Calculated Grüneisen parameter, c-axis thermal expansion coefficient at 300 K and isotopically pure lattice thermal conductivity at 300 K of crystals of space group P6_3/mmc

Listed: Grüneisen parameter, c-axis thermal expansion coefficient at 300 K and isotopically pure lattice thermal conductivity at 300 K of 10 crystals of space group P6_3/mmc. All values were calculated with PBEsol in VASP.

| crystal | Grüneisen parameter at 300 K | c-axis thermal expansion coefficient at 300 K (×10⁻⁶/K) | lattice thermal conductivity at 300 K, single isotopes (W/(m K)) |
|---|---|---|---|
| InCuO2 | 0.57 | 2.1 | 26.2 |
| C | 0.75 | 1.1 | 2329.6 |
| CaSe | 1.03 | 13.4 | 11.9 |
| GaCuO2 | 1.08 | 1.8 | 26.9 |
| AlAgO2 | 1.30 | 3.6 | 42.4 |
| CoAgO2 | 1.31 | 6.3 | 62.1 |
| NaNbSe2 | 1.33 | 19.4 | 9.1 |
| NaNbS2 | 1.33 | 17.3 | 14.1 |
| LiNbS2 | 1.35 | 20.5 | 15.5 |
| LiNbO2 | 1.58 | 17.7 | 22.8 |

- Where the isotopically pure lattice thermal conductivity at 300 K is higher, the c-axis thermal expansion coefficient at 300 K is mostly smaller.
- Against the tendency, the c-axis thermal expansion coefficient at 300 K of CoAgO2 is larger than that of InCuO2 (6.3 ×10⁻⁶/K against 2.1 ×10⁻⁶/K), although CoAgO2 has the higher isotopically pure lattice thermal conductivity at 300 K (62.1 W/(m K) against 26.2 W/(m K)).
- LiNbS2 and CaSe likewise depart from the tendency. The isotopically pure lattice thermal conductivity at 300 K of LiNbS2 is higher (15.5 W/(m K) against 11.9 W/(m K)), but its c-axis thermal expansion coefficient at 300 K, at 20.5 ×10⁻⁶/K, is larger than the 13.4 ×10⁻⁶/K of CaSe.
- Of all entries, the isotopically pure lattice thermal conductivity at 300 K is highest for C, at 2329.6 W/(m K), and lowest for NaNbSe2, at 9.1 W/(m K).